# A table of volume per atom and formation energy for crystals of space group Pm

We calculated the volume per atom and formation energy of 10 crystals of space group Pm with PBEsol, using the unnamed code, and list them in the table.

| crystal | volume per atom (Å³) | formation energy (eV/atom) |
|---|---|---|
| Zn3CoO4 | 11.675 | −1.225 |
| Hf2TiVSi4 | 15.295 | −0.716 |
| Pd3PtSi2Ge2 | 15.267 | −0.584 |
| TiNiPd2Si4 | 14.113 | −0.530 |
| Ni3RuSi2Ge2 | 12.846 | −0.481 |
| PdPt3TeSe3 | 22.470 | −0.227 |
| Ga2SbP | 23.961 | −0.214 |
| Al3Ga4InSb4As4 | 26.338 | −0.191 |
| Al3Ga4InSb6As2 | 27.860 | −0.148 |
| Al3Ga4InSb8 | 29.493 | −0.106 |

The volume per atom and the formation energy largely go together: a larger volume per atom usually comes with a higher formation energy. Not every pair fits, however. Compared with Ni3RuSi2Ge2, Hf2TiVSi4 has the larger volume per atom, 15.295 Å³ against 12.846 Å³, and still its formation energy of −0.716 eV/atom is lower than the −0.481 eV/atom of Ni3RuSi2Ge2. Averaged over the 4 crystals that contain gallium, the formation energy comes to −0.165 eV/atom. For the remaining crystals the mean is −0.627 eV/atom. Among these crystals, Zn3CoO4 has the lowest formation energy, −1.225 eV/atom, and Al3Ga4InSb8 the highest, −0.106 eV/atom.